Calculated formation energy and bulk modulus of crystals that contain sodium

For 15 crystals that contain sodium, the formation energy and bulk modulus were calculated with MACE-MPA-0 using MACE and are given below.

| crystal | structure | formation energy (eV/atom) | bulk modulus (GPa) |
|---|---|---|---|
| NaScTa2O6 | Fm-3m | -2.6385 | 207.15 |
| NaYC2O6 | C2 | -2.2847 | 51.81 |
| NaLi3Nb2Sb2O12 | R3 | -2.1916 | 123.53 |
| Na2TaAsO6 | R-3 | -2.1462 | 149.68 |
| Na4GeO3 | Cc | -1.5356 | 39.54 |
| Na12In2CuAgO8 | Amm2 | -1.1861 | 35.15 |
| Cs2NaCuO2 | C2/m | -1.0987 | 14.70 |
| NaLiTa2S6 | Cmmm | -0.8593 | 71.24 |
| NaLiAg8Cl10 | P-1 | -0.7992 | 35.84 |
| Na2BiSbSe4 | Imma | -0.6949 | 34.57 |
| NaCdAgSiS4 | I-4 | -0.6731 | 44.94 |
| NaW2S4 | P2/m | -0.6329 | 40.67 |
| Na2Pt4Se3S3 | Cm | -0.5934 | 33.20 |
| Na2LiTlTe3 | P4/mmm | -0.5648 | 23.74 |
| CsNaCd8Sb6 | Pmmm | -0.1441 | 20.74 |

In general, the bulk modulus is lower where the formation energy is higher. NaW2S4 and Cs2NaCuO2 run against this tendency. The formation energy is -0.6329 eV/atom for NaW2S4 and -1.0987 eV/atom for Cs2NaCuO2, but the bulk modulus of NaW2S4, 40.67 GPa, is higher than that of Cs2NaCuO2, 14.70 GPa. Among these crystals, the formation energy is highest for CsNaCd8Sb6, at -0.1441 eV/atom, and lowest for NaScTa2O6, at -2.6385 eV/atom.